### Calculated minimum direct gap, effective hole mass and mean nearest-neighbour distance of crystals that contain niobium

The following table lists 7 crystals that contain niobium together with their minimum direct gap, effective hole mass and mean nearest-neighbour distance, values that were obtained from revTPSS calculations carried out in VASP. It should be kept in mind that the mean atomic mass is determined by the formula and is not an outcome of the calculations.

| crystal | minimum direct gap (eV) | mean atomic mass (u) | hole mass (mₑ) | mean nearest-neighbour distance (Å) |
|---|---|---|---|---|
| TaNbN2 (C2) | 0.6 | 75 | 0.171 | 2.21 |
| NbAlPb2O6 (Fm-3m) | 2.6 | 63 | 0.424 | 2.10 |
| NbTl3Se4 (I-43m) | 2.0 | 128 | 0.667 | 2.72 |
| NbCu3S4 (P-43m) | 2.1 | 51 | 0.803 | 2.34 |
| Na3NbS4 (I-43m) | 1.9 | 36 | 0.843 | 2.53 |
| LiNbO3 (R-3) | 3.8 | 30 | 1.725 | 1.95 |
| Sr2ScNbO6 (I4/m) | 3.0 | 41 | 2.176 | 2.14 |

On the whole, crystals with a larger minimum direct gap tend to have a smaller mean nearest-neighbour distance, although the tendency is not without exceptions. An exception can be seen in NbTl3Se4 compared with TaNbN2, since NbTl3Se4 has a larger minimum direct gap (2.0 eV as opposed to 0.6 eV) but a larger mean nearest-neighbour distance (2.72 Å as opposed to 2.21 Å). The largest mean nearest-neighbour distance in the table is found for NbTl3Se4, namely 2.72 Å, and the smallest for LiNbO3, namely 1.95 Å.